**Crystals of space group I-42d that contain oxygen and their lattice parameter c, elastic constant C44 and elastic constant C12**

Below are 12 crystals of space group I-42d that contain oxygen with their lattice parameter c, elastic constant C44 and elastic constant C12. The values come from calculations with MACE-MPA-0, run in MACE. The calculations do not give the mean atomic mass. The formula does.

| crystal | c (Å) | mean atomic mass (u) | C44 (GPa) | C12 (GPa) |
|---|---|---|---|---|
| SiO2 | 7.37 | 20 | 21.21 | -40.70 |
| Cd2GeO4 | 7.04 | 52 | 31.40 | 70.91 |
| Zn2GeO4 | 6.74 | 38 | 57.14 | 98.65 |
| CaBeO2 | 6.58 | 20 | 71.31 | 84.49 |
| AgBO2 | 6.82 | 38 | 83.67 | 119.84 |
| GaAgO2 | 8.48 | 52 | 13.41 | 102.47 |
| GeO2 | 7.61 | 35 | 18.33 | -9.22 |
| Al2CO | 9.32 | 20 | 107.37 | 125.51 |
| AlAgO2 | 8.29 | 42 | 25.67 | 92.07 |
| SnO2 | 8.25 | 50 | 9.91 | 5.39 |
| BeCuO2 | 7.57 | 26 | 74.91 | 155.03 |
| Mg2GeO4 | 6.79 | 26 | 60.82 | 84.99 |

The elastic constant C44 is highest for Al2CO (107.37 GPa) and lowest for SnO2 (9.91 GPa). Crystals with a higher elastic constant C44 mostly have a higher elastic constant C12. Compare Cd2GeO4 and GaAgO2. Cd2GeO4 has a higher elastic constant C44, 31.40 GPa against 13.41 GPa. Yet its elastic constant C12 is lower, 70.91 GPa against 102.47 GPa. A further exception is SiO2 compared with SnO2. The elastic constant C44 of SiO2 is higher, 21.21 GPa compared with 9.91 GPa. Yet its elastic constant C12, -40.70 GPa, is lower than the 5.39 GPa of SnO2.